Summary of formation energy, elastic constant C13 and bulk modulus across crystals of space group P3m1

The table below gives the formation energy, elastic constant C13 and bulk modulus of 14 crystals of space group P3m1, all calculated with SevenNet-0 in SevenNet.

```json
[
  {"crystal": "Fe8W3Mo", "formation energy (eV/atom)": -0.14, "C13 (GPa)": 209, "bulk modulus (GPa)": 282.65},
  {"crystal": "AlCuPt", "formation energy (eV/atom)": -0.43, "C13 (GPa)": 110, "bulk modulus (GPa)": 152.62},
  {"crystal": "Al2CuPt", "formation energy (eV/atom)": -0.30, "C13 (GPa)": 99, "bulk modulus (GPa)": 118.84},
  {"crystal": "Al3NiCu", "formation energy (eV/atom)": -0.43, "C13 (GPa)": 92, "bulk modulus (GPa)": 126.73},
  {"crystal": "InNi2CuBi", "formation energy (eV/atom)": 0.01, "C13 (GPa)": 63, "bulk modulus (GPa)": 73.49},
  {"crystal": "ZnBeS2", "formation energy (eV/atom)": -0.88, "C13 (GPa)": 44, "bulk modulus (GPa)": 75.83},
  {"crystal": "Mn3TeS2", "formation energy (eV/atom)": -0.36, "C13 (GPa)": 42, "bulk modulus (GPa)": 55.39},
  {"crystal": "Zn5HgSe2S4", "formation energy (eV/atom)": -0.65, "C13 (GPa)": 39, "bulk modulus (GPa)": 59.92},
  {"crystal": "Al6Sb5As", "formation energy (eV/atom)": -0.22, "C13 (GPa)": 37, "bulk modulus (GPa)": 51.59},
  {"crystal": "CdHgS2", "formation energy (eV/atom)": -0.38, "C13 (GPa)": 36, "bulk modulus (GPa)": 49.52},
  {"crystal": "Al2Ga4SbN5", "formation energy (eV/atom)": -0.63, "C13 (GPa)": 35, "bulk modulus (GPa)": 87.25},
  {"crystal": "Cd2AsCl", "formation energy (eV/atom)": -0.45, "C13 (GPa)": 13, "bulk modulus (GPa)": 24.94},
  {"crystal": "Cd2AsI", "formation energy (eV/atom)": -0.33, "C13 (GPa)": 6, "bulk modulus (GPa)": 17.46},
  {"crystal": "Cd2AsBr", "formation energy (eV/atom)": -0.40, "C13 (GPa)": 4, "bulk modulus (GPa)": 14.29}
]
```

If you compare two crystals, the one with the higher elastic constant C13 usually has the higher bulk modulus as well. Take Mn3TeS2 and Al2Ga4SbN5, which do not fit: the elastic constant C13 of Mn3TeS2 is higher (42 GPa, against 35 GPa for Al2Ga4SbN5), whilst its bulk modulus is lower (55.39 GPa, against 87.25 GPa). The series Cd2AsCl 24.94 GPa, Cd2AsBr 14.29 GPa, Cd2AsI 17.46 GPa shows no consistent trend in bulk modulus down the group. Split the table into the 4 crystals that contain cadmium and the rest, and the mean bulk modulus is 26.55 GPa in the first group and 108.43 GPa in the second. The bulk modulus is highest for Fe8W3Mo, at 282.65 GPa, and lowest for Cd2AsBr, at 14.29 GPa.

Whether all of these crystals can be made is not something calculations like these can settle. Some of them exist only on paper.